## Results for crystals that contain oxygen: elastic constant C44, Young's modulus, elastic constant C33 and density

The table below lists the elastic constant C44, Young's modulus, elastic constant C33 and density of 14 crystals that contain oxygen, calculated with SevenNet-l3i5 in SevenNet 0.13.0.

| crystal | structure | C44 (GPa) | Young's modulus (GPa) | C33 (GPa) | density (g/cm³) |
|---|---|---|---|---|---|
| LiTaO3 | R-3c | 98 | 224.5 | 247.84 | 7.13 |
| TiAlGa2O6 | R3 | 71 | 212.5 | 294.81 | 5.17 |
| TiPbTeO2 | P4mm | 12 | 58.4 | 69.46 | 6.86 |
| Mg2Zn2CdO5 | R3m | 27 | 93.9 | 214.51 | 4.67 |
| Al3GaAg4O8 | R-3m | 16 | 137.4 | 417.25 | 6.31 |
| ScTi2BiO6 | R3 | 31 | 103.8 | 158.98 | 6.21 |
| AlAsO4 | P3_221 | 32 | 57.4 | 79.60 | 3.17 |
| Al2AgAuO4 | P-6m2 | 22 | 151.6 | 398.52 | 7.65 |
| Ce2SnO6 | P-3m1 | 96 | 159.5 | 226.19 | 7.07 |
| AlFeBi2O6 | R3 | 50 | 144.2 | 159.38 | 8.18 |
| NaLaRu2O6 | P4/mmm | 31 | 124.9 | 248.02 | 6.15 |
| CsZr2BiO6 | P4/mmm | 51 | 172.4 | 305.51 | 6.86 |
| Li16Sb2N8O | R-3 | 71 | 144.2 | 121.39 | 2.98 |
| KBrO4 | I4_1/a | 8 | 20.7 | 21.13 | 2.87 |

LiTaO3 came out with the highest elastic constant C44, 98 GPa, while KBrO4 had the lowest elastic constant C44, 8 GPa. There was a general trend in the table for the elastic constant C44 to be higher when the Young's modulus was higher.

Al3GaAg4O8 and AlAsO4 went against the tendency. The Young's modulus was higher for Al3GaAg4O8 (137.4 GPa) than for AlAsO4 (57.4 GPa), while the elastic constant C44 of Al3GaAg4O8 (16 GPa) was lower than that of AlAsO4 (32 GPa). Likewise, Al2AgAuO4 had a higher Young's modulus than ScTi2BiO6, 151.6 GPa as opposed to 103.8 GPa, while the elastic constant C44 of Al2AgAuO4 was lower than that of ScTi2BiO6, 22 GPa as opposed to 31 GPa.